## Calculated values of lattice parameter c and density for a set of crystals of the WC type

This table collects 13 crystals of the WC type. Their lattice parameter c and density were calculated with MACE at the MACE-MPA-0 level. Keep in mind that the mean atomic mass comes from the chemical formula, not from the calculations.

```
crystal  c (Å)  density (g/cm³)  mean atomic mass (u)
TiAu      4.59             11.8                122.42
SnSb      5.58              7.3                120.23
InSb      5.60              7.1                118.29
YTe       4.02              6.1                108.25
TaS       3.32             11.4                106.50
GaSb      4.93              6.7                 95.74
CuRh      4.30             10.4                 83.23
NbS       3.30              6.7                 62.48
AlMo      4.42              6.6                 61.47
CoCu      4.23              8.9                 61.24
MgCo      4.30              4.8                 41.62
VS        3.05              5.3                 41.50
AlN       2.60              3.7                 20.49
```

Of all entries, AlN has the lowest density and TiAu the highest, at 3.7 g/cm³ and 11.8 g/cm³ respectively. On the whole, density and mean atomic mass rise together here: a higher density usually comes with a higher mean atomic mass. The trend does not hold for CoCu and YTe. CoCu has a higher density than YTe (8.9 g/cm³ and 6.1 g/cm³). Its mean atomic mass of 61.24 u is still lower than the 108.25 u of YTe. For YTe, the volume per atom is 29.34 Å³, compared with 11.44 Å³ for CoCu. This extra room more than makes up for the heavier atoms, so YTe ends up the less dense crystal. The density increases step by step through VS 5.3 g/cm³, NbS 6.7 g/cm³, TaS 11.4 g/cm³, a series in which only one element changes, down a single group.